Computed formation energy and elastic constant C44 of selected crystals of space group P-3m1 that contain oxygen

The table below lists the formation energy and elastic constant C44 of 17 crystals of space group P-3m1 that contain oxygen, as calculated with SevenNet-l3i5 in SevenNet 0.13.0.

```
crystal     formation energy (eV/atom)  C44 (GPa)
Hf2NbO6                        -3.0396      148.6
K3Ta2NbO9                      -2.5909      136.3
ScAl2InO6                      -2.7680      118.5
LuGa2InO6                      -2.2471       94.5
Ba3HfSn2O9                     -2.5993       93.3
Ba3HfTi2O9                     -3.1769       93.1
Ba3Zr2SnO9                     -2.9009       92.2
LuGa2BiO6                      -2.1071       90.0
TiAl2PbO6                      -2.3560       78.3
Sc2GaInO6                      -2.4541       58.2
YIn2BiO6                       -1.9483       57.8
GdInO3                         -2.4009       41.7
Ga3InCu4O8                     -1.2513       28.7
Ba3Nb2PbO9                     -2.5593       28.5
Ag8OF3                         -0.5524       19.9
ZnCu2PbO4                      -0.6924        9.2
CdCu2SiO4                      -0.8441        5.9
```

With -0.5524 eV/atom, Ag8OF3 shows the highest formation energy of the set, while Ba3HfTi2O9, with -3.1769 eV/atom, shows the lowest. In general, a higher elastic constant C44 goes together with a lower formation energy in this set, although the relation is not strict. An exception is LuGa2BiO6 compared with Ba3Nb2PbO9: its elastic constant C44 is higher, 90.0 GPa against 28.5 GPa, yet its formation energy, -2.1071 eV/atom, is higher than the -2.5593 eV/atom of Ba3Nb2PbO9. Ga3InCu4O8 and Ba3Nb2PbO9 have nearly the same elastic constant C44, 28.7 GPa and 28.5 GPa, yet differ clearly in formation energy, with -1.2513 eV/atom against -2.5593 eV/atom.